For 6 crystals that contain copper, we calculated the maximum atomic spin moments. The calculations used LDA and were carried out in VASP 6.6.1. A separate method, PBEsol, was used to relax the structures first. The calculations did not produce the mean atomic mass. It follows from the formula of each crystal.

```
crystal	structure	max. spin moment of an atom (μB)	mean atomic mass (u)
Al2CuO4	spinel	0.63	25.93
Sr2CuTeO6	I4/m	0.57	46.24
In2CuO4	spinel	0.59	51.03
MnCu3	Cmmm	3.09	61.39
CoCu4Ag2Rh	P4/nmm	1.42	78.97
CoCuAgRh	P1	1.65	83.31
```

Crystals with a higher mean atomic mass tend to have a larger maximum atomic spin moment as well. Compare Sr2CuTeO6 with Al2CuO4. The mean atomic mass is 46.24 u for Sr2CuTeO6 and 25.93 u for Al2CuO4. The maximum atomic spin moment is 0.57 μB for Sr2CuTeO6 and 0.63 μB for Al2CuO4. So Sr2CuTeO6 has the higher mean atomic mass but the smaller maximum atomic spin moment. At the top of the maximum atomic spin moment scale sits MnCu3, with 3.09 μB. At the bottom sits Sr2CuTeO6, with 0.57 μB. Split the table in two. The 3 crystals that contain oxygen average 0.60 μB in maximum atomic spin moment, and the remaining ones average 2.05 μB. Calculations like these cannot tell whether every one of these crystals can actually be made. Some of them exist only on paper.